**Elastic constant C13, transverse speed of sound and shear modulus of crystals that contain tungsten**

Here are 15 crystals that contain tungsten with their elastic constant C13, transverse speed of sound and shear modulus. The values come from PET-MAD-S 1.6 calculations run in UPET 0.3.1.

```
crystal,C13 (GPa),transverse speed of sound (km/s),shear modulus (GPa)
WC (wurtzite),243.61,1.7,36.81
Cs2TiWCl6 (P-3m1),19.63,1.8,14.09
HfWSi (P3m1),148.04,2.2,59.48
TaNb2AlW4 (P4/mmm),159.61,2.5,86.32
Ti3W2MoSi3 (I4mm),111.68,2.8,69.16
Ti3Al2W (P4/mmm),90.78,3.0,57.55
Ta3WC4 (R-3m),211.42,3.2,146.92
RuWO4 (P-42_1m),182.63,3.3,98.36
WO3 (P4/nmm),82.62,3.5,85.62
Al5AgWMo (P4/mmm),75.70,3.6,92.30
Ta2WCN2 (P3m1),121.35,3.7,206.33
VW2CN2 (P3m1),157.28,3.7,181.69
NbAl6W (P4/mmm),49.96,3.8,87.38
TiW2Si5Ge (I4mm),77.11,4.1,141.44
ZrNb3WC5 (R3m),189.69,4.2,158.42
```

Crystals with a higher shear modulus mostly have a higher transverse speed of sound as well, though not in every case. This does not hold for Ta3WC4 and NbAl6W, though: the shear modulus of Ta3WC4 is higher (146.92 GPa compared with 87.38 GPa), yet its transverse speed of sound is lower than that of NbAl6W (3.2 km/s compared with 3.8 km/s). The highest shear modulus belongs to Ta2WCN2 (206.33 GPa), the lowest to Cs2TiWCl6 (14.09 GPa).